A comparison of Fermi velocity and lattice parameter a across crystals of the CsCl type

The Fermi velocity and lattice parameter a of 9 crystals of the CsCl type are given in the table below. None of these values is measured: each was calculated with PBEsol in VASP.

| crystal | mean Fermi velocity (×10⁵ m/s) | a (Å) |
|---|---|---|
| SrCa | 2.477 | 4.4957 |
| DyAl | 0.644 | 3.5586 |
| ZrAg | 2.910 | 3.3921 |
| ZrAl | 3.433 | 3.3549 |
| HfTi | 3.075 | 3.3493 |
| IrPb | 3.592 | 3.3486 |
| NbPt | 4.579 | 3.2104 |
| LiNb | 4.909 | 3.0925 |
| CoB | 3.022 | 2.4567 |

In most cases a larger lattice parameter a goes with a lower Fermi velocity. IrPb goes against this. Its lattice parameter a is larger than that of CoB (3.3486 Å against 2.4567 Å), yet its Fermi velocity is higher (3.592 ×10⁵ m/s against 3.022 ×10⁵ m/s). The lattice parameter a ranges from 2.4567 Å for CoB up to 4.4957 Å for SrCa.